## Layer spacing and energy above the bulk of sheets that contain bromine from calculation

For 15 sheets that contain bromine, the layer spacing and energy above the bulk given below were calculated with rev-vdW-DF2 using VASP.

```
crystal        form  layer spacing (Å)  energy above the bulk (J/m²)
NiSBr      2 layers             7.7308                           0.3
Ag2IBr     2 layers             7.0837                           0.2
FeNi2Br6   2 layers             6.1495                           0.2
CoSBr      2 layers             7.9308                           0.3
CrGaS2Br2  2 layers             8.0098                           0.2
CrFeBr6    2 layers             6.1078                           0.2
Cd3Br4Cl2  2 layers             6.2409                           0.2
CdBr2      5 layers             6.3309                           0.2
CrBiS2Br2  2 layers             8.3550                           0.2
TiMnS2Br2  2 layers             7.6883                           0.3
MoBr2O2    2 layers             7.5689                           0.2
AlCuPBr    2 layers             6.7798                           0.4
CrAsBr     4 layers             5.7315                           0.4
Cu2ReBr6   2 layers             6.1049                           0.3
Bi2BrClO2  2 layers             7.8715                           0.3
```

The layer spacing and the energy above the bulk vary here without a clear connection. The layer spacing is 7.9308 Å for CoSBr and 8.0098 Å for CrGaS2Br2, nearly the same. The energy above the bulk, however, is 0.3 J/m² for CoSBr and 0.2 J/m² for CrGaS2Br2. A mean layer spacing of 7.9429 Å holds for the 5 crystals that contain sulfur, against 6.5969 Å for the rest.